**Calculated defect formation energy, maximum shift of a host atom and density of states near the Fermi level of point defects in crystals that contain nickel**

Below are 10 point defects in crystals that contain nickel with their defect formation energy, maximum shift of a host atom and density of states near the Fermi level, all calculated with PBEsol using the unnamed plane-wave code.

| crystal | crystal structure | defect | defect formation energy (eV) | max. shift of a host atom (Å) | DOS within 0.4 eV of the Fermi level (states/eV per atom) |
|---|---|---|---|---|---|
| NiSb2 | Pnnm | Sb interstitial, cell of 25 atoms | 2.896 | 2.27 | 0.45 |
| CaAl2Ni3 | P6/mmm | Ca vacancy, cell of 35 atoms | 2.454 | 1.27 | 0.49 |
| NiPt3Si4 | Pm | Ni interstitial, cell of 33 atoms | 0.245 | 0.31 | 0.27 |
| CoNiSi4 | P4/mmm | H interstitial, cell of 25 atoms | 0.913 | 0.23 | 0.16 |
| La2InNi2 | P4/mbm | Ni-on-In antisite, cell of 30 atoms | 1.399 | 0.18 | 0.71 |
| Al7Ni | C2/m | Ni vacancy, cell of 31 atoms | 0.698 | 0.15 | 0.40 |
| FeNiP | P-62m | Ni-on-Fe antisite, cell of 27 atoms | -0.108 | 0.06 | 0.58 |
| SrNi2Ge | P6_3/mmc | Ni-on-Ge antisite, cell of 32 atoms | 1.645 | 0.05 | 0.66 |
| NiTe | NiAs type | Ni vacancy, cell of 31 atoms | 0.085 | 0.05 | 0.61 |
| Fe2NiPt | Cmmm | Fe vacancy, cell of 31 atoms | 1.838 | 0.04 | 0.86 |

Where the density of states near the Fermi level is higher, the maximum shift of a host atom tends to be smaller. The Sb interstitial in NiSb2 breaks this tendency: its density of states near the Fermi level is higher than that of the H interstitial in CoNiSi4 (0.45 states/eV per atom against 0.16 states/eV per atom), yet its maximum shift of a host atom is larger (2.27 Å against 0.23 Å). Likewise, the Ca vacancy in CaAl2Ni3 has a higher density of states near the Fermi level than the Ni vacancy in Al7Ni, 0.49 states/eV per atom compared with 0.40 states/eV per atom, and still its maximum shift of a host atom is larger, 1.27 Å compared with 0.15 Å.

Neutral defects only, with energies for exchange of atoms with the pure elements.